The table lists shear modulus and density for 12 crystals that contain palladium, calculated with PBEsol in VASP 6.6.1.

| crystal | structure | shear modulus (GPa) | density (g/cm³) |
|---|---|---|---|
| Hf3Pd5 | P4/mmm | 57 | 13.2 |
| ZrPdSi | half-Heusler | 62 | 6.8 |
| HfPdSi | Pnma | 102 | 11.0 |
| NiPd | P-3m1 | 60 | 10.8 |
| KPdF3 | cubic perovskite | 21 | 4.5 |
| SrPd2As2 | Fmmm | 38 | 7.7 |
| TaPdSi | P-62m | 105 | 11.8 |
| CePdSn | half-Heusler | 35 | 8.4 |
| InCu4Pd | F-43m | 47 | 9.9 |
| Pd3Rh | Cu3Au type | 78 | 12.3 |
| Y3Zn2Pd | P4/mmm | 38 | 6.5 |
| PdPtS2 | I4_122 | 26 | 8.3 |

Where the shear modulus is higher, the density is mostly higher as well. An exception is ZrPdSi: its shear modulus is higher than that of CePdSn (62 GPa against 35 GPa), but its density is lower (6.8 g/cm³ against 8.4 g/cm³). A further exception is HfPdSi: its shear modulus is higher than that of Hf3Pd5 (102 GPa against 57 GPa), yet its density is lower (11.0 g/cm³ against 13.2 g/cm³). The highest shear modulus in the table belongs to TaPdSi (105 GPa), the lowest shear modulus to KPdF3 (21 GPa). Among the 3 crystals that contain silicon, the shear modulus averages 90 GPa. The other crystals average 44 GPa.